Ionisation energy and minimum direct gap across a set of films with (100) faces

Below, ionisation energy and minimum direct gap for 7 films with (100) faces. All of it was calculated in the unnamed plane-wave code at the PBEsol level.

```
crystal,crystal structure,film,ionisation energy (eV),minimum direct gap (eV)
MgH2(100),rutile,6.7 Å,5.834,3.3
WO3(100),P4/ncc,5.2 Å,8.352,2.8
KAgSb2S4(100),C2,6.8 Å,4.806,1.5
In5Sb2P3(100),Imm2,4.3 Å,5.162,1.5
CsRbO2(100),Imm2,10.5 Å,1.996,1.0
AlIn2SbP2(100),Imm2,10.5 Å,4.925,0.9
GeSn4Te5(100),I4,14.7 Å,4.324,0.5
```

A larger minimum direct gap usually comes with a higher ionisation energy here, with some exceptions. The trend fails for MgH2(100) and WO3(100). MgH2(100) leads in minimum direct gap, 3.3 eV to 2.8 eV, and yet its ionisation energy of 5.834 eV is lower than the 8.352 eV of WO3(100). MgH2(100) has the largest minimum direct gap in the table, 3.3 eV, while GeSn4Te5(100) has the smallest, 0.5 eV.